Results for crystals of four elements: elastic constant C12, minimum optical phonon frequency and shear modulus

We calculated the elastic constant C12, minimum optical phonon frequency and shear modulus of 11 crystals of four elements. The calculations used PET-OMat-S and were run in UPET.

```
crystal              C12 (GPa)  min. optical phonon at Γ (cm⁻¹)  shear modulus (GPa)
Cs2BaZrS4 (P-3m1)         23.1                               27                 11.7
Mg2Cd3TeS4 (I-4m2)        29.3                               30                 16.2
Cs4Ni3HgF12 (R-3m)        29.9                               48                 16.2
TiNb3Al2Rh6 (P-3m1)      207.3                               30                 16.9
WMoPb2O8 (I-4)            60.8                               50                 22.9
Ba2CuAuAs2 (P-6m2)        36.4                               57                 28.6
ZnAlPS (R3m)              45.9                               88                 41.2
Si3Ge2Sn2C3 (R3m)         56.8                               57                 59.4
ScMn6Si3Sn3 (P-6m2)       69.1                               94                 77.0
Mn3Al2Co6Sb (P-3m1)      120.3                              102                100.0
TiV3Al2C2 (P3m1)          68.8                              101                117.3
```

The shear modulus and the elastic constant C12 tend to rise together. A higher shear modulus usually comes with a higher elastic constant C12. Si3Ge2Sn2C3 and TiNb3Al2Rh6 break the tendency. With 59.4 GPa, Si3Ge2Sn2C3 has a higher shear modulus than TiNb3Al2Rh6, which has 16.9 GPa. Yet the elastic constant C12 of Si3Ge2Sn2C3, 56.8 GPa, is lower than that of TiNb3Al2Rh6, 207.3 GPa. The elastic constant C12 ranges from 23.1 GPa for Cs2BaZrS4 to 207.3 GPa for TiNb3Al2Rh6.